For 7 films with (111) faces, the work function and density of states near the Fermi level below were computed with SCAN using GPAW. Each structure was first relaxed with PBE.

```json
[
  {"crystal": "Rh(111)", "crystal structure": "–", "film": "9 Å, Rh at the surface", "work function (eV)": 5.1, "DOS within 0.2 eV of the Fermi level (states/eV per atom)": 1.475},
  {"crystal": "PtRh(111)", "crystal structure": "–", "film": "9 Å, Pt at the surface", "work function (eV)": 5.6, "DOS within 0.2 eV of the Fermi level (states/eV per atom)": 1.473},
  {"crystal": "CuRh(111)", "crystal structure": "–", "film": "9 Å, Cu at the surface", "work function (eV)": 4.7, "DOS within 0.2 eV of the Fermi level (states/eV per atom)": 1.159},
  {"crystal": "Ti4Ni3W2(111)", "crystal structure": "–", "film": "10 Å, W at the surface", "work function (eV)": 4.8, "DOS within 0.2 eV of the Fermi level (states/eV per atom)": 1.082},
  {"crystal": "ZrIr3(111)", "crystal structure": "–", "film": "9 Å, Ir at the surface", "work function (eV)": 4.8, "DOS within 0.2 eV of the Fermi level (states/eV per atom)": 1.026},
  {"crystal": "Zr2Cd3Ir3(111)", "crystal structure": "–", "film": "9 Å, Cd at the surface", "work function (eV)": 4.3, "DOS within 0.2 eV of the Fermi level (states/eV per atom)": 0.443},
  {"crystal": "Ag(111)", "crystal structure": "fcc", "film": "4.8 Å", "work function (eV)": 4.7, "DOS within 0.2 eV of the Fermi level (states/eV per atom)": 0.284}
]
```

In most pairs of crystals, the one with the higher density of states near the Fermi level also has the larger work function. CuRh(111) goes against this: its density of states near the Fermi level is higher than that of ZrIr3(111) (1.159 states/eV per atom against 1.026 states/eV per atom), yet its work function is smaller (4.7 eV against 4.8 eV). The 3 crystals that contain rhodium have a mean work function of 5.1 eV, the others one of 4.7 eV.